Minimum direct gaps for a set of crystals of space group P3m1

This entry covers 15 crystals of space group P3m1. Their minimum direct gaps were calculated with PBE+D3(BJ), using VASP. The mean atomic mass needs no calculation. The formula fixes it.

```
crystal      mean atomic mass (u)  minimum direct gap (eV)
Bi5AsTe3Se3                   145                      0.2
InAgIBr                       107                      0.2
CdHgS2                         94                      0.2
Ga4Te3Se                       93                      0.3
Al3Ga5Se6S2                    60                      1.1
ZrSn2Se2S4                     68                      1.1
BaAlGeH                        59                      1.2
PtSnSeS3                       81                      1.2
W3MoTe4S4                     107                      1.3
Hf5SeS9                        84                      1.3
ZrHfSnS6                       65                      1.5
Na2CuBr2Cl                     51                      1.6
AlBiS3                         66                      1.6
AlBiO3                         57                      1.8
Mg3ZnO4                        25                      2.1
```

In this table, the mean atomic mass tends to be lower where the minimum direct gap is larger. W3MoTe4S4 has a larger minimum direct gap than Al3Ga5Se6S2, at 1.3 eV against 1.1 eV. Yet its mean atomic mass is higher, at 107 u against 60 u. One more exception comes from AlBiS3 and BaAlGeH. Although the minimum direct gap of AlBiS3 is larger at 1.6 eV, compared with 1.2 eV for BaAlGeH, the mean atomic mass of AlBiS3 is higher at 66 u, compared with 59 u for BaAlGeH. The mean minimum direct gap is 0.6 eV for the 3 crystals that contain tellurium. It is 1.2 eV for the remaining ones.